Here the calculated mean nearest-neighbour distances are shown for 9 crystals of space group Pna2_1. The values come from PET-OMat-S+D3(BJ) calculations carried out in UPET. The mean atomic mass in the table is not a result of the calculations. It follows directly from the chemical formula.

```json
[
  {"crystal": "CdP2", "mean nearest-neighbour distance (Å)": 2.29, "mean atomic mass (u)": 58.1},
  {"crystal": "ZnGeAs2", "mean nearest-neighbour distance (Å)": 2.44, "mean atomic mass (u)": 72.0},
  {"crystal": "ZnCl2", "mean nearest-neighbour distance (Å)": 2.29, "mean atomic mass (u)": 45.4},
  {"crystal": "MgGeAs2", "mean nearest-neighbour distance (Å)": 2.47, "mean atomic mass (u)": 61.7},
  {"crystal": "Al2O3", "mean nearest-neighbour distance (Å)": 1.80, "mean atomic mass (u)": 20.4},
  {"crystal": "LiH3CO3", "mean nearest-neighbour distance (Å)": 1.21, "mean atomic mass (u)": 8.7},
  {"crystal": "MgGeP2", "mean nearest-neighbour distance (Å)": 2.37, "mean atomic mass (u)": 39.7},
  {"crystal": "MgGeN2", "mean nearest-neighbour distance (Å)": 1.92, "mean atomic mass (u)": 31.2},
  {"crystal": "MgGeSb2", "mean nearest-neighbour distance (Å)": 2.68, "mean atomic mass (u)": 85.1}
]
```

Across most of the table, the crystals with a higher mean atomic mass are also the ones with a larger mean nearest-neighbour distance. This does not hold for CdP2 and MgGeP2. Although CdP2 has the higher mean atomic mass of the two (58.1 u against 39.7 u), its mean nearest-neighbour distance is smaller, at 2.29 Å against 2.37 Å.